The table below lists the Fermi velocity, basal-plane product of resistivity and mean free path and basal-plane Drude plasma energy of 10 crystals of space group I4mm, which we calculate with PBE in VASP 6.6.1.

```
crystal  mean Fermi velocity (×10⁵ m/s)  basal-plane product of resistivity and mean free path (×10⁻¹⁶ Ω m²)  basal-plane Drude plasma energy (eV)
WSiGe                              4.77                                                               49.830                                   2.5
SnSb                              11.83                                                                9.802                                   8.1
SnAs                              12.69                                                                9.500                                   8.3
TaWMo                              7.96                                                                9.188                                   6.9
SnP                               13.00                                                                8.976                                   8.5
CoCuPt                             3.26                                                                6.779                                   6.2
CoNiCu                             3.08                                                                6.484                                   6.1
TaNbMo                             4.98                                                                5.810                                   7.4
CoCuRu                             2.86                                                                5.689                                   5.6
CoNiPt                             3.06                                                                5.196                                   6.7
```

For Fermi velocity, the values run between 2.86 ×10⁵ m/s for CoCuRu and 13.00 ×10⁵ m/s for SnP. In most cases, a higher basal-plane Drude plasma energy goes together with a higher Fermi velocity. One departure is seen for CoNiPt, whose basal-plane Drude plasma energy of 6.7 eV is higher than the 2.5 eV of WSiGe, while its Fermi velocity of 3.06 ×10⁵ m/s is lower than the 4.77 ×10⁵ m/s of WSiGe. We see a steady fall of the Fermi velocity in the series SnP 13.00 ×10⁵ m/s, SnAs 12.69 ×10⁵ m/s, SnSb 11.83 ×10⁵ m/s, in which one element moves down its group. The 3 crystals that contain tin have a mean Fermi velocity of 12.51 ×10⁵ m/s, the others one of 4.28 ×10⁵ m/s.